This table brings together the density of states near the Fermi level, mean nearest-neighbour distance and work function of 9 films with (100) faces that contain silicon. The numbers come from calculations with PBE in GPAW.

| crystal | crystal structure | film | DOS within 0.2 eV of the Fermi level (states/eV per atom) | mean nearest-neighbour distance (Å) | work function (eV) |
|---|---|---|---|---|---|
| BaSi(100) | – | 8 Å, Ba at the surface | 0.888 | 2.9250 | 3.09 |
| ZrTiSi2(100) | – | 7 Å, Zr at the surface | 0.585 | 2.6816 | 3.56 |
| ZrHfSi2(100) | – | 11 Å, Zr at the surface | 0.519 | 2.6227 | 3.62 |
| TiMoSi2Ge2(100) | C2 | 8.4 Å | 0.552 | 2.5605 | 4.35 |
| HfSi(100) | Pnma | 6.9 Å | 0.500 | 2.5474 | 2.90 |
| W2MoSi6(100) | C2/m | 3.9 Å | 1.119 | 2.5230 | 4.49 |
| TaSiAs(100) | P4/nmm | 3.5 Å | 0.530 | 2.4850 | 4.82 |
| PdSi(100) | Pnma | 5.6 Å | 0.480 | 2.4227 | 4.91 |
| Rh3SiGe2(100) | – | 9 Å, Si at the surface | 0.611 | 2.4180 | 4.86 |

W2MoSi6(100) stands out with the highest density of states near the Fermi level in the table (1.119 states/eV per atom), and PdSi(100) has the lowest density of states near the Fermi level (0.480 states/eV per atom). There is no clear link between the density of states near the Fermi level and the mean nearest-neighbour distance in these results.